Crystals that contain titanium: volume per atom, product of resistivity and mean free path and Drude plasma energy

For 10 crystals that contain titanium, the table gives the volume per atom, product of resistivity and mean free path and Drude plasma energy that the unnamed code yields at the r2SCAN level. The column for mean atomic mass follows directly from each formula and involves no calculation of the crystal.

```
crystal,structure,volume per atom (Å³),resistivity × mean free path (×10⁻¹⁶ Ω m²),Drude plasma energy (eV),mean atomic mass (u)
TiTaSi2,P4/mmm,14.874,8.41,6.301,71.2
ZrTi2C3,Immm,11.168,26.53,3.479,37.2
HfTiC,R3m,14.739,12.58,3.829,79.5
ZrHfTi2N2,Amm2,13.994,14.83,3.690,65.6
Ti2VCN2,I4mm,9.379,8.36,5.430,31.1
HfTiSi,P4/nmm,17.104,11.93,3.934,84.8
TiCuIrW,P4mm,14.485,13.15,3.569,121.9
TiAgIrRu,P3m1,15.209,7.98,4.324,112.3
TiTaW2,Heusler,16.355,4.80,8.160,149.1
ZrTiSi4,Amm2,15.476,31.77,2.831,41.9
```

Crystals with a higher Drude plasma energy mostly have a smaller product of resistivity and mean free path. An exception is TiTaSi2, whose Drude plasma energy of 6.301 eV is higher than that of TiAgIrRu (4.324 eV), while its product of resistivity and mean free path, 8.41 ×10⁻¹⁶ Ω m², is larger than that of TiAgIrRu, 7.98 ×10⁻¹⁶ Ω m². Splitting the table, we find a mean Drude plasma energy of 3.333 eV for the 3 crystals that contain zirconium and of 5.078 eV for all others.